**Ionisation energy, band gap and electron affinity of films with (100) faces**

For 9 films with (100) faces, the ionisation energy, band gap and electron affinity were calculated with PBE using GPAW, and the results are collected below. The structures used here come from an earlier relaxation with LDA.

```
crystal           crystal structure                    film  ionisation energy (eV)  band gap (eV)  electron affinity (eV)
In4Se3(100)                    Pnnm                  12.1 Å                    4.20           0.20                    4.01
GaTlSe2(100)                 I4/mcm                   7.8 Å                    5.65           0.84                    4.82
ScIn3Te2Se2(100)                  –  8 Å, Se at the surface                    5.41           0.86                    4.55
Bi2TeO2(100)                 I4/mmm                   3.9 Å                    4.49           0.88                    3.61
Ga2O3(100)                     C2/m                  17.7 Å                    6.94           2.49                    4.45
TiSnO4(100)                   I-4m2                   7.6 Å                    7.06           2.81                    4.25
AlGaO3(100)                    C2/m                  17.3 Å                    6.73           3.43                    3.30
ZrTiO4(100)                   I-4m2                   3.9 Å                    7.11           3.72                    3.39
CO2(100)                   P4_12_12                   9.9 Å                    7.70           4.33                    3.36
```

The electron affinity ranges from 3.30 eV for AlGaO3(100) up to 4.82 eV for GaTlSe2(100). A larger band gap tends to come with a smaller electron affinity in this table.

ScIn3Te2Se2(100) and In4Se3(100) go against this: ScIn3Te2Se2(100) has a band gap of 0.86 eV and In4Se3(100) one of 0.20 eV, but the electron affinity is 4.55 eV for ScIn3Te2Se2(100) and 4.01 eV for In4Se3(100), so that of ScIn3Te2Se2(100) is larger. The 3 crystals that contain selenium have a mean electron affinity of 4.46 eV, the others one of 3.73 eV.